Table of density of states near the Fermi level and formation energy for crystals that contain hafnium

We calculated the density of states near the Fermi level and formation energy of 14 crystals that contain hafnium with PBEsol in SIESTA. The results are collected in the table below. The mean atomic mass in the table is not a result of the calculations. It follows directly from the chemical formula.

| crystal | DOS within 0.2 eV of the Fermi level (states/eV per atom) | mean atomic mass (u) | formation energy (eV/atom) |
|---|---|---|---|
| Sr2HfNbO6 (I4/m) | 0.2 | 54.26 | -3.3068 |
| Hf2Ti3N5 (I4/mmm) | 0.4 | 57.06 | -2.1442 |
| ZrHfC2 (P4/mmm) | 0.1 | 73.43 | -1.0247 |
| HfTa2C3 (I4/mmm) | 0.3 | 96.07 | -0.8456 |
| HfTiC2 (I4_1/amd) | 0.1 | 62.59 | -0.9650 |
| HfVW2Si4 (Pmm2) | 0.6 | 88.68 | -0.2484 |
| Hf2CoPt3Si4 (P-4m2) | 0.6 | 111.35 | -0.7894 |
| HfNb3N4 (Pm-3m) | 0.4 | 64.15 | -1.5801 |
| Zr2Hf3 (R-3m) | 1.7 | 143.58 | 0.1266 |
| HfVS4 (P-4m2) | 0.5 | 59.61 | -1.0155 |
| Zr2HfTiN2 (Amm2) | 0.5 | 72.80 | -1.5208 |
| ZrHf2C3 (Immm) | 0.1 | 80.71 | -1.0389 |
| HfTaNb2N4 (P-6m2) | 0.2 | 75.16 | -1.6659 |
| HfNbO4 (I-4m2) | 0.7 | 55.90 | -3.1420 |

Of all crystals in the table, Zr2Hf3 has the highest formation energy and Sr2HfNbO6 the lowest. When the crystals are compared by formation energy, those with a higher formation energy mostly also have a higher mean atomic mass. HfVS4 and HfTaNb2N4 do not follow this tendency. HfVS4 has the higher formation energy (-1.0155 eV/atom against -1.6659 eV/atom), but its mean atomic mass is lower (59.61 u against 75.16 u). Likewise, HfTiC2 does not follow the tendency when set against ZrHf2C3. With -0.9650 eV/atom, HfTiC2 has the higher formation energy, while ZrHf2C3 has -1.0389 eV/atom. The mean atomic mass of HfTiC2, however, is lower: 62.59 u, where ZrHf2C3 has 80.71 u. For the 4 crystals that contain niobium, the mean formation energy is -2.4237 eV/atom, compared with -0.9466 eV/atom for the others. Calculations of this kind do not show whether all of these crystals can be made. Some of them exist only on paper.